**Table of change in volume per atom, distance to the site's neighbours and substitution energy: chlorine-doped crystals**

The following table holds 9 chlorine-doped crystals together with their change in volume per atom, distance to the site's neighbours and substitution energy, all calculated by me with PET-OMat-S+D3(BJ) in UPET.

```
crystal    crystal structure                                                                defect  change in volume (%)  mean distance to neighbours (Å)  substitution energy (eV)
ZrSeS                   P3m1                                            Cl-doped, cell of 27 atoms                 -0.88                            2.699                    -1.211
SnSeS                   P3m1  Cl-doped, −1.2% biaxial strain in the (0001) plane, cell of 27 atoms                 -0.52                            2.760                    -1.188
BiSb3Te6                  P1                                            Cl-doped, cell of 30 atoms                 -1.20                            3.192                    -1.133
ZrS2               CdI2 type                                            Cl-doped, cell of 27 atoms                 -0.49                            2.694                    -0.814
Sb4Te3Se3                P-1                                            Cl-doped, cell of 30 atoms                  1.04                            3.136                    -0.706
HfSnSe3S                P3m1                                            Cl-doped, cell of 24 atoms                  0.54                            2.782                    -0.568
MgCd2S3                 P3m1                                            Cl-doped, cell of 24 atoms                  1.88                            2.716                     0.354
Mo2SeS3                P-3m1                                            Cl-doped, cell of 36 atoms                  0.16                            2.474                     0.453
Hf2Si2SeS               P4mm                                            Cl-doped, cell of 24 atoms                  0.76                            2.706                     0.620
```

Crystals with a higher substitution energy mostly have a larger change in volume per atom as well. The tendency does not hold for Cl-doped Mo2SeS3 and Cl-doped Sb4Te3Se3: although the substitution energy of Cl-doped Mo2SeS3 (0.453 eV) is higher than that of Cl-doped Sb4Te3Se3 (-0.706 eV), the change in volume per atom of Cl-doped Mo2SeS3 (0.16 %) is smaller than that of Cl-doped Sb4Te3Se3 (1.04 %). The same happens for Cl-doped Hf2Si2SeS and Cl-doped MgCd2S3. Of the two, Cl-doped Hf2Si2SeS has the higher substitution energy (0.620 eV, compared with 0.354 eV for Cl-doped MgCd2S3), and still its change in volume per atom, 0.76 %, is smaller than the 1.88 % I get for Cl-doped MgCd2S3. I find the highest substitution energy for Cl-doped Hf2Si2SeS (0.620 eV) and the lowest for Cl-doped ZrSeS (-1.211 eV).